## Maximum atomic spin moment, gap between filled and empty levels and distance to the site's neighbours of point defects in crystals that contain germanium

The values in the following table are the maximum atomic spin moment, gap between filled and empty levels and distance to the site's neighbours of 17 point defects in crystals that contain germanium. I obtained them from r2SCAN calculations carried out in the unnamed plane-wave code.

```
crystal,crystal structure,defect,max. spin moment of an atom (μB),gap between filled and empty levels (eV),mean distance to neighbours (Å)
GeTe,R3m,12.5% Cr,3.978,0.0,2.93
GeO2,P3_121,16.7% Ni,2.088,0.4,1.79
SiGe,zinc blende,"Re-doped, cell of 54 atoms",0.663,0.0,2.42
SiGeO4,Cmmm,"N-doped, cell of 24 atoms",0.612,1.5,1.86
MgGeAs2,I-42d,"Ta-doped, cell of 32 atoms",0.487,0.3,2.48
SiGe5N8,Cc,"C-doped, cell of 28 atoms",0.474,1.8,1.90
Ge3N4,P6_3/m,"C-doped, cell of 42 atoms",0.466,1.7,1.90
GeSnO4,Pc,"Al-doped, cell of 24 atoms",0.424,0.6,1.74
SiGeSnN4,P2_1/m,16.7% B,0.418,0.3,1.61
Si2GeN4,Imma,"C-doped, cell of 28 atoms",0.335,0.1,1.94
CdGeP2,I-42d,"Si-doped, cell of 32 atoms",0.243,0.1,2.49
Ge2SnO6,C2,"Bi-doped, cell of 36 atoms",0.195,0.7,2.11
La2MgGeO6,R-3,"Bi-doped, cell of 70 atoms",0.186,0.6,2.15
MgGeP2,I-42d,"Bi-doped, cell of 40 atoms",0.175,0.0,2.77
GeS2,I-42d,"Br-doped, cell of 48 atoms",0.121,0.5,2.50
ZnGeO3,Pnma,"In-doped, cell of 40 atoms",0.090,0.0,2.11
BaGeB2O6,R-3,"Al-doped, cell of 70 atoms",0.080,0.1,1.89
```

I find no clear connection between gap between filled and empty levels and maximum atomic spin moment among these crystals. The maximum atomic spin moment ranges from 0.080 μB for Al-doped BaGeB2O6 to 3.978 μB for GeTe with 12.5% Cr.